The values of minimum direct gaps in this table are calculated, not measured. They come from PBE0@PBE runs in GPAW for 10 crystals of space group R3. All calculations start from structures that had been relaxed with PBE. The column of mean atomic mass comes from the formula, not from the calculations.

| crystal | minimum direct gap (eV) | mean atomic mass (u) |
|---|---|---|
| Mg2SiGeO6 | 6.0 | 25 |
| Al3GaO6 | 7.1 | 25 |
| KLiNb2O6 | 5.2 | 33 |
| TaNbH2O6 | 5.4 | 37 |
| Y3AlO6 | 7.1 | 39 |
| Al2SnPbO6 | 4.3 | 48 |
| NaTa2HO6 | 6.2 | 48 |
| LiTaNbAgO6 | 5.0 | 48 |
| ZnHgSn2O6 | 2.7 | 60 |
| Hf3Ge3N8 | 3.1 | 62 |

Split the table into the 3 crystals that contain aluminium and the rest. The mean minimum direct gap is 6.2 eV for the first group and 4.8 eV for the second. Where the mean atomic mass is higher, the minimum direct gap is mostly smaller. Compare NaTa2HO6 with KLiNb2O6. The mean atomic mass of NaTa2HO6 is higher, at 48 u versus 33 u. Its minimum direct gap, at 6.2 eV versus 5.2 eV, is larger all the same.